Calculated Poisson's ratio, density and bulk modulus of crystals of three elements

For 8 crystals of three elements, we collect here the Poisson's ratio, density and bulk modulus as calculated with MACE-MPA-0+D3(BJ) using MACE.

```
crystal           Poisson's ratio  density (g/cm³)  bulk modulus (GPa)
MgHg4Te5 (Imm2)            0.3509             6.97               39.08
Al3GaSe6 (R3)              0.3265             5.08               76.88
Bi4Sb2Te9 (C2/m)           0.2993             7.44               39.00
InBi3S6 (R3m)              0.2957             6.22               35.85
Sb2Se2S (Pnma)             0.2900             5.44               25.67
MgZnBr4 (P2/m)             0.2702             4.45               24.28
Sr4Sb2O (I4/mmm)           0.2324             4.86               44.40
GaInS2 (P3m1)              0.2307             4.26               29.59
```

At one end of the range sits MgHg4Te5, with a Poisson's ratio of 0.3509. At the other end is GaInS2, with 0.2307. Broadly, crystals with a higher density also tend to have a higher Poisson's ratio. Still, there are departures from the trend, such as InBi3S6 and Al3GaSe6. Here InBi3S6 has the higher density, at 6.22 g/cm³ against 5.08 g/cm³, while its Poisson's ratio is lower, at 0.2957 against 0.3265.